The table lists the minimum direct gaps of 18 crystals of three elements, calculated with PBEsol in FLEUR. All calculations start from structures relaxed with PBE+D3(BJ). Unlike the other columns, the mean atomic mass requires no calculation beyond the formula.

| crystal | structure | mean atomic mass (u) | minimum direct gap (eV) |
|---|---|---|---|
| ZnCdCl4 | C2/m | 53 | 3.7 |
| Zr2Br5Cl3 | P1 | 69 | 2.8 |
| MoSeS | P6_3mc | 69 | 1.6 |
| WMoS4 | P-3m1 | 68 | 1.5 |
| WTeS | P6_3mc | 114 | 1.4 |
| Mo2SeS3 | P3m1 | 61 | 1.3 |
| MoTeSe | P6_3mc | 101 | 1.3 |
| Hf2SeS3 | P3m1 | 89 | 1.3 |
| ZrSeS | P3m1 | 67 | 1.2 |
| SnSeS | P3m1 | 77 | 1.1 |
| CuAgI2 | P2_1/m | 106 | 1.0 |
| Ga2SeS | P-6m2 | 63 | 0.9 |
| GaInS2 | P-6m2 | 62 | 0.9 |
| Mo2Te3Se | P3m1 | 109 | 0.9 |
| ZnSiN2 | R3m | 30 | 0.7 |
| HfSeS | P2/m | 97 | 0.6 |
| GaInSe2 | P-6m2 | 86 | 0.4 |
| Mg2PBr | R3m | 40 | 0.4 |

In this table, the mean atomic mass and the minimum direct gap show no clear relation.